The effective hole mass and minimum direct gap of crystals that contain nitrogen

For 8 crystals that contain nitrogen, we calculated the effective hole mass and minimum direct gap with TASK, using VASP 6.6.1. The results are collected in the table below. Before the calculations reported here, each structure was relaxed with HSE06. We include the mean atomic mass for reference. It is obtained from the formula, not computed.

```
crystal   structure  hole mass (mₑ)  mean atomic mass (u)  minimum direct gap (eV)
InBN2           R3m            0.42                    38                      1.6
AlCdNO       Pmc2_1            1.09                    42                      2.7
Hf3Si3N8         C2            2.89                    52                      2.9
AlHgNO         Pmma            1.18                    64                      3.4
ZnAlNO       Pmc2_1            1.00                    31                      3.8
GaBN2           R3m            0.56                    27                      4.4
MgAlNO       Pmc2_1            1.51                    20                      5.2
Si2N2O       Cmc2_1            2.09                    20                      7.4
```

Si2N2O has the largest minimum direct gap in the table, at 7.4 eV, and InBN2 has the smallest minimum direct gap, at 1.6 eV. The mean atomic mass and the minimum direct gap largely run against each other here: a higher mean atomic mass usually comes with a smaller minimum direct gap.

One departure concerns AlHgNO and InBN2. With 64 u, AlHgNO has a higher mean atomic mass than InBN2 with 38 u, but its minimum direct gap is larger: 3.4 eV compared with 1.6 eV. Splitting the table, we find a mean minimum direct gap of 4.5 eV for the 5 crystals that contain oxygen and of 3.0 eV for all others.